Mean nearest-neighbour distance and surface energy of films with (010) faces

Each of the 10 films with (010) faces in the table has its mean nearest-neighbour distance and surface energy listed, as calculated with MACE-MPA-0 in MACE.

| crystal | crystal structure | film | mean nearest-neighbour distance (Å) | surface energy (J/m²) |
|---|---|---|---|---|
| TaNO(010) | P2_1/c | 10.1 Å | 1.985 | 2.50 |
| Ni2Pd4Si3(010) | Amm2 | 21.2 Å | 2.368 | 1.69 |
| CoSbS(010) | Pmn2_1 | 9.7 Å | 2.323 | 1.41 |
| AlCu(010) | P2_1/m | 6.8 Å | 2.489 | 1.30 |
| Y2ScNbO7(010) | Cm | 14.4 Å | 1.981 | 1.25 |
| GaInN2(010) | Pmc2_1 | 5.9 Å | 1.979 | 1.24 |
| SnO2(010) | Pbca | 9.7 Å | 2.031 | 1.19 |
| AlGa4As5(010) | Cm | 6.1 Å | 2.453 | 0.60 |
| Mg3SnPb2Se6(010) | C2/m | 18.5 Å | 2.780 | 0.32 |
| Li2TaNbO6(010) | Amm2 | 10.0 Å | 1.914 | 0.31 |

Knowing the mean nearest-neighbour distance of a crystal in this table tells little about its surface energy. The largest mean nearest-neighbour distance in the table belongs to Mg3SnPb2Se6(010), at 2.780 Å. At the other end is Li2TaNbO6(010), with 1.914 Å.